Calculated density, shear modulus and Debye temperature for crystals of three elements

The table below lists the calculated density, shear modulus and Debye temperature of 13 crystals of three elements. All values were obtained with PET-OMAD-S in UPET.

| crystal | density (g/cm³) | shear modulus (GPa) | elastic Debye temperature (K) |
|---|---|---|---|
| MgZnSn (half-Heusler) | 5.426 | 22 | 241.2 |
| RbLiSe (P4/nmm) | 3.679 | 14 | 221.7 |
| TaNbN (P4/nmm) | 12.306 | 96 | 395.6 |
| RbK3F4 (Pm-3m) | 2.939 | 16 | 290.9 |
| ZrHfN (Pmn2_1) | 10.278 | 98 | 410.5 |
| LiCdBi (half-Heusler) | 6.950 | 18 | 178.6 |
| AlBN2 (R3m) | 3.330 | 148 | 1094.5 |
| MgHgTe2 (P-4m2) | 5.871 | 9 | 125.4 |
| CuGe2As3 (Cc) | 5.500 | 31 | 284.6 |
| Mg3ZnO4 (Cm) | 3.533 | 41 | 501.1 |
| BPS4 (I-4) | 2.526 | 31 | 436.3 |
| ZnCd6S7 (Cm) | 4.793 | 19 | 229.3 |
| Ge2SeS (R-3m) | 5.258 | 35 | 314.0 |

There is a general tendency for the Debye temperature to be higher where the shear modulus is higher. One departure from the rule concerns MgZnSn and RbK3F4. Although MgZnSn has the higher shear modulus (22 GPa, compared with 16 GPa), its Debye temperature of 241.2 K is lower than the 290.9 K of RbK3F4.

One more counterexample is found in TaNbN and BPS4. Even though TaNbN has the higher shear modulus of the two (96 GPa versus 31 GPa), the Debye temperature of TaNbN is lower, at 395.6 K compared with 436.3 K. A mean shear modulus of 114 GPa is found for the 3 entries that contain nitrogen, compared with 24 GPa for the rest. The highest shear modulus in the table belongs to AlBN2 (148 GPa), the lowest to MgHgTe2 (9 GPa).